Below are the outward shift of the neighbours and defect formation energy of 8 point defects in crystals that contain lanthanum, as calculated using PET-MAD-S 1.6 in UPET.

```json
[
  {"crystal": "LaLu2Ga4In5", "crystal structure": "Pmm2", "defect": "In vacancy (site 2 of 5), cell of 23 atoms", "mean outward shift of neighbours (Å)": -0.134, "defect formation energy (eV)": 0.867},
  {"crystal": "LaOs4As12", "crystal structure": "Im-3", "defect": "Os-on-As antisite, cell of 34 atoms", "mean outward shift of neighbours (Å)": -0.098, "defect formation energy (eV)": 2.486},
  {"crystal": "LaIr3", "crystal structure": "R-3m", "defect": "Ir-on-La antisite (16-fold site), cell of 36 atoms", "mean outward shift of neighbours (Å)": -0.054, "defect formation energy (eV)": 1.336},
  {"crystal": "LaS", "crystal structure": "rock salt", "defect": "S vacancy, cell of 31 atoms", "mean outward shift of neighbours (Å)": 0.009, "defect formation energy (eV)": 5.275},
  {"crystal": "La2Mg17", "crystal structure": "P6_3/mmc", "defect": "La vacancy (18-fold site), cell of 37 atoms", "mean outward shift of neighbours (Å)": 0.024, "defect formation energy (eV)": 2.730},
  {"crystal": "LaScPd6", "crystal structure": "P4/mmm", "defect": "Sc-on-Pd antisite (next to 8 Pd and 4 Sc), cell of 32 atoms", "mean outward shift of neighbours (Å)": 0.031, "defect formation energy (eV)": -0.472},
  {"crystal": "LaY3P4", "crystal structure": "I4/mmm", "defect": "Y vacancy (site 2 of 2), cell of 31 atoms", "mean outward shift of neighbours (Å)": 0.068, "defect formation energy (eV)": 6.857},
  {"crystal": "LaIn3", "crystal structure": "Cu3Au type", "defect": "La-on-In antisite, cell of 32 atoms", "mean outward shift of neighbours (Å)": 0.078, "defect formation energy (eV)": -0.551}
]
```

In this table there is no clear relationship between defect formation energy and outward shift of the neighbours. Defect energies are given for neutral defects, with atoms exchanged with the pure elements.